The formation energy, Fermi velocity and density of states near the Fermi level listed here for 10 crystals that contain molybdenum are calculated values. We obtained them with MS1 in VASP.

```json
[
  {"crystal": "AlMo (Cmmm)", "formation energy (eV/atom)": -0.144, "mean Fermi velocity (×10⁵ m/s)": 6.9, "DOS within 0.2 eV of the Fermi level (states/eV per atom)": 0.5},
  {"crystal": "MoP (WC type)", "formation energy (eV/atom)": -0.554, "mean Fermi velocity (×10⁵ m/s)": 6.4, "DOS within 0.2 eV of the Fermi level (states/eV per atom)": 0.4},
  {"crystal": "MoP (NiAs type)", "formation energy (eV/atom)": -0.500, "mean Fermi velocity (×10⁵ m/s)": 6.1, "DOS within 0.2 eV of the Fermi level (states/eV per atom)": 0.4},
  {"crystal": "IrMo (Pmma)", "formation energy (eV/atom)": -0.343, "mean Fermi velocity (×10⁵ m/s)": 5.6, "DOS within 0.2 eV of the Fermi level (states/eV per atom)": 0.6},
  {"crystal": "CoMo (Pmma)", "formation energy (eV/atom)": 0.077, "mean Fermi velocity (×10⁵ m/s)": 4.2, "DOS within 0.2 eV of the Fermi level (states/eV per atom)": 0.8},
  {"crystal": "MoP (rock salt)", "formation energy (eV/atom)": 0.199, "mean Fermi velocity (×10⁵ m/s)": 4.0, "DOS within 0.2 eV of the Fermi level (states/eV per atom)": 1.2},
  {"crystal": "Ti2GaMo (P4/mmm)", "formation energy (eV/atom)": -0.428, "mean Fermi velocity (×10⁵ m/s)": 3.7, "DOS within 0.2 eV of the Fermi level (states/eV per atom)": 0.6},
  {"crystal": "RuMo (Pmma)", "formation energy (eV/atom)": 0.075, "mean Fermi velocity (×10⁵ m/s)": 3.6, "DOS within 0.2 eV of the Fermi level (states/eV per atom)": 1.1},
  {"crystal": "NiMo (Pmma)", "formation energy (eV/atom)": 0.013, "mean Fermi velocity (×10⁵ m/s)": 3.4, "DOS within 0.2 eV of the Fermi level (states/eV per atom)": 0.8},
  {"crystal": "Ti2NiMo (P4/mmm)", "formation energy (eV/atom)": -0.275, "mean Fermi velocity (×10⁵ m/s)": 3.2, "DOS within 0.2 eV of the Fermi level (states/eV per atom)": 0.9}
]
```

Across the table, a higher formation energy tends to go with a higher density of states near the Fermi level. AlMo and IrMo go against this tendency. AlMo has the higher formation energy of the two (−0.144 eV/atom against −0.343 eV/atom), yet its density of states near the Fermi level (0.5 states/eV per atom) is lower than that of IrMo (0.6 states/eV per atom). The formation energy ranges from −0.554 eV/atom for MoP (WC type) to 0.199 eV/atom for MoP (rock salt).